Let's start with the table. It holds the lattice parameter b and mean nearest-neighbour distance of 14 crystals of space group Pmmn that contain indium, all computed with PBEsol in VASP.

```
crystal   b (Å)  mean nearest-neighbour distance (Å)
InAlN2     4.42                                 2.09
Sc3InN4    4.53                                 2.13
InPtSn     4.54                                 2.75
ScInN2     4.57                                 2.24
GaInN2     4.83                                 1.98
NaIn       5.26                                 3.20
ScTaInAs   5.49                                 2.62
InAu2Sb    5.52                                 2.79
GaInAs2    5.62                                 2.54
InSb       5.81                                 3.03
GaInSb2    5.82                                 2.75
InAu3      5.91                                 2.90
InBi       6.20                                 3.10
In3Sn      6.69                                 3.25
```

The lattice parameter b is largest for In3Sn (6.69 Å) and smallest for InAlN2 (4.42 Å). In general, a larger mean nearest-neighbour distance comes with a larger lattice parameter b in this table, with some exceptions. Not every pair fits. For NaIn the mean nearest-neighbour distance is 3.20 Å and for GaInSb2 it is 2.75 Å, so NaIn is ahead there. Its lattice parameter b, however, is smaller: 5.26 Å for NaIn, 5.82 Å for GaInSb2. Group the crystals into those that contain nitrogen, 4 of them, and the others. The mean lattice parameter b is 4.59 Å for the first group and 5.69 Å for the second. For InPtSn and InAu2Sb the mean nearest-neighbour distance is almost equal, 2.75 Å versus 2.79 Å. The lattice parameter b is not: 4.54 Å versus 5.52 Å.